# Crystals that contain sulfur, calculated formation energy and density

The table lists the formation energy and density of 10 crystals that contain sulfur, calculated with revPBE+D3 in SIESTA 5.4.2.

| crystal | structure | formation energy (eV/atom) | density (g/cm³) |
|---|---|---|---|
| BaS | rock salt | −2.370 | 4.2 |
| Cu2SnS3 | Cc | −0.422 | 4.7 |
| Zn6Te2SeS3 | P31m | −0.663 | 5.0 |
| Cd3SeS2 | Imm2 | −0.697 | 5.1 |
| Zn3TeSeS | P3m1 | −0.604 | 5.2 |
| ZnCd2Hg2S5 | Imm2 | −0.564 | 5.8 |
| CdHgS2 | R3m | −0.505 | 6.1 |
| Bi2Sb2Se3S3 | R3m | −0.393 | 6.2 |
| Cd3HgTe3S | Ima2 | −0.344 | 6.2 |
| Hg3SeS2 | Imm2 | −0.246 | 7.6 |

The highest formation energy belongs to Hg3SeS2, at −0.246 eV/atom. The lowest belongs to BaS, at −2.370 eV/atom. The density tends to be higher where the formation energy is higher. This does not hold for Cu2SnS3 and Zn3TeSeS. The formation energy of Cu2SnS3, −0.422 eV/atom, exceeds the −0.604 eV/atom of Zn3TeSeS, but the density of Cu2SnS3 is lower: 4.7 g/cm³ against 5.2 g/cm³.